Crystals of four elements: minimum optical phonon frequency, density and band gap

The minimum optical phonon frequency, density and band gap were calculated for 9 crystals of four elements. The method is optPBE-vdW. The program is VASP. The calculations do not give the mean atomic mass. The formula does.

| crystal | min. optical phonon at Γ (cm⁻¹) | mean atomic mass (u) | density (g/cm³) | band gap (eV) |
|---|---|---|---|---|
| Cu2HgGeS4 (I-42m) | 39 | 66.07 | 5.24 | 0.00 |
| Zn2AlAuTe4 (I-42m) | 27 | 108.14 | 5.87 | 0.51 |
| Ba2ScBiO6 (R-3) | 22 | 62.46 | 6.81 | 1.56 |
| Zn3Be2Se4S (I-4m2) | 50 | 56.21 | 4.53 | 1.82 |
| Sr2ScBiO6 (R-3) | -33 | 52.52 | 6.08 | 1.86 |
| ZnAlPSe (R3m) | 79 | 50.58 | 3.77 | 1.92 |
| Ca2ScBiO6 (R-3) | 60 | 43.01 | 5.22 | 2.03 |
| Zn2GaPN4 (I-4) | 167 | 35.94 | 5.42 | 2.26 |
| SiBPN4 (R3) | 185 | 17.99 | 2.50 | 4.23 |

The minimum optical phonon frequency and the density tend to move in opposite directions. A higher minimum optical phonon frequency mostly goes with a lower density. One exception is Zn2GaPN4. It has a higher minimum optical phonon frequency than Zn3Be2Se4S (167 cm⁻¹ against 50 cm⁻¹), but a higher density (5.42 g/cm³ against 4.53 g/cm³). Split the table into the 3 crystals that contain phosphorus and the rest. The mean minimum optical phonon frequency is 144 cm⁻¹ for the first group and 28 cm⁻¹ for the second. The minimum optical phonon frequency ranges from -33 cm⁻¹ for Sr2ScBiO6 to 185 cm⁻¹ for SiBPN4.

If a phonon frequency in the table is negative, read it as imaginary. This means the structure is not stable in this form.